# Calculated mean nearest-neighbour distance and density of crystals of space group P4/nmm that contain platinum

This table contains 10 crystals of space group P4/nmm that contain platinum. Their mean nearest-neighbour distance and density were computed in the unnamed plane-wave code with r2SCAN. The mean atomic mass in the table is not a result of the calculations but follows from the formula.

```
crystal	mean nearest-neighbour distance (Å)	density (g/cm³)	mean atomic mass (u)
ZrPtP2	2.6205	8.949	87.06
YAlPt2P	2.5779	9.993	107.40
ZrPtGe2	2.6973	10.305	107.89
LaPt2Si2	2.6250	10.630	117.05
DyPt2Si2	2.5707	11.695	121.77
YPt2Ge2	2.6225	11.241	124.87
YInPt2P	2.6432	10.619	124.97
YInPt2Sb	2.7564	10.617	143.13
YPt2PbP	2.6643	11.732	143.45
AuPt	2.8013	19.897	196.03
```

A tendency is seen for the mean atomic mass to rise with the mean nearest-neighbour distance: a larger mean nearest-neighbour distance mostly goes with a higher mean atomic mass. An exception is found in ZrPtGe2 and YPt2Ge2: the mean nearest-neighbour distance of ZrPtGe2 is larger (2.6973 Å against 2.6225 Å), yet its mean atomic mass is lower (107.89 u against 124.87 u). A deviation of the same kind is observed for ZrPtP2 relative to DyPt2Si2. The mean nearest-neighbour distance of ZrPtP2 is larger, at 2.6205 Å against 2.5707 Å, but a lower mean atomic mass is obtained for it (87.06 u against 121.77 u). The mean nearest-neighbour distance ranges from 2.5707 Å for DyPt2Si2 to 2.8013 Å for AuPt.